## Calculated volume per atom and elastic constant C11 across crystals of space group P4/mmm

In what follows, 9 crystals of space group P4/mmm are compared by their volume per atom and elastic constant C11, all calculated with PBE in VASP.

```json
[
  {"crystal": "LuInN2", "volume per atom (Å³)": 13.298, "C11 (GPa)": 331.7},
  {"crystal": "CsBaBr2Cl", "volume per atom (Å³)": 48.774, "C11 (GPa)": 35.5},
  {"crystal": "Sr2ZrPbO6", "volume per atom (Å³)": 15.080, "C11 (GPa)": 224.9},
  {"crystal": "FePt", "volume per atom (Å³)": 13.986, "C11 (GPa)": 381.7},
  {"crystal": "TiTaMo2", "volume per atom (Å³)": 16.394, "C11 (GPa)": 274.8},
  {"crystal": "TaMoC2", "volume per atom (Å³)": 10.843, "C11 (GPa)": 568.9},
  {"crystal": "Ba2TiTaO6", "volume per atom (Å³)": 13.681, "C11 (GPa)": 314.6},
  {"crystal": "Ba2TaInO6", "volume per atom (Å³)": 14.922, "C11 (GPa)": 278.9},
  {"crystal": "CsKF2", "volume per atom (Å³)": 24.893, "C11 (GPa)": 39.6}
]
```

A higher elastic constant C11 is, for the most part, accompanied by a smaller volume per atom. For FePt, the elastic constant C11 of 381.7 GPa exceeds the 331.7 GPa of LuInN2, yet its volume per atom is larger, 13.986 Å³ against 13.298 Å³, contrary to the trend.